For 14 crystals that contain oxygen, the table gives the minimum optical phonon frequency, electronic permittivity and static permittivity as calculated with LDA. The calculations were run in VASP 6.6.1.

| crystal | min. optical phonon at Γ (cm⁻¹) | electronic relative permittivity | static relative permittivity |
|---|---|---|---|
| Al2O3 (R-3c) | 313.3 | 3.219 | 9.7 |
| Rb2CdSe2O6 (R-3m) | 47.6 | 3.380 | 8.1 |
| MgGeO3 (R-3) | 205.7 | 3.556 | 10.1 |
| Mg3ZnO4 (P4/mmm) | 151.9 | 3.570 | 11.8 |
| LaAsO4 (I4_1/amd) | 74.1 | 3.689 | 10.5 |
| MgZnO2 (P-4m2) | 184.8 | 3.709 | 7.0 |
| AlGaO3 (R3c) | 199.2 | 3.725 | 11.8 |
| KLaO2 (R-3m) | 95.1 | 3.784 | 16.8 |
| BaSrO2 (R-3m) | 82.9 | 4.207 | 29.7 |
| Sc2ZnO4 (spinel) | 109.8 | 4.566 | 15.9 |
| Ba2TiSnO6 (Fm-3m) | 129.3 | 5.274 | 27.0 |
| Ta2O5 (Cmmm) | 23.8 | 5.511 | 104.7 |
| NaTi2BiO6 (P4mm) | 51.5 | 6.131 | 93.2 |
| CeO2 (fluorite) | 295.1 | 7.835 | 26.7 |

The static permittivity ranges from 7.0 for MgZnO2 to 104.7 for Ta2O5. Crystals with a higher electronic permittivity mostly have a higher static permittivity as well. Compare MgZnO2 and MgGeO3: the electronic permittivity is higher for MgZnO2 (3.709, against 3.556), but the static permittivity is lower (7.0, against 10.1).